Results for crystals that contain rubidium: Young's modulus and volume per atom

This table collects the Young's modulus and volume per atom of 10 crystals that contain rubidium. Each value was calculated in SevenNet with SevenNet-l3i5.

```
crystal                     Young's modulus (GPa)  volume per atom (Å³)
RbPbBr3 (cubic perovskite)                   19.1                  42.9
RbKBr2 (P4/mmm)                              16.3                  35.1
Cs2RbF3 (I4/mmm)                             27.9                  27.2
CsRbGa6 (Cm)                                 25.6                  26.5
Rb3KHg2O4 (Amm2)                             27.9                  25.4
Rb6AlTlO6 (Cm)                               25.4                  22.2
CsRbGeF6 (P3m1)                              18.9                  18.9
RbB3C5 (Amm2)                                87.5                  14.8
RbKMg2F6 (Fm-3m)                            102.9                  13.7
RbLiTa2O6 (P4/mmm)                          257.6                  13.0
```

The Young's modulus and the volume per atom tend to move in opposite directions: where the Young's modulus is higher, the volume per atom is mostly smaller. The trend does not hold for Cs2RbF3 and CsRbGeF6. Although the Young's modulus of Cs2RbF3 is higher, at 27.9 GPa compared with 18.9 GPa, its volume per atom is larger: 27.2 Å³ against 18.9 Å³.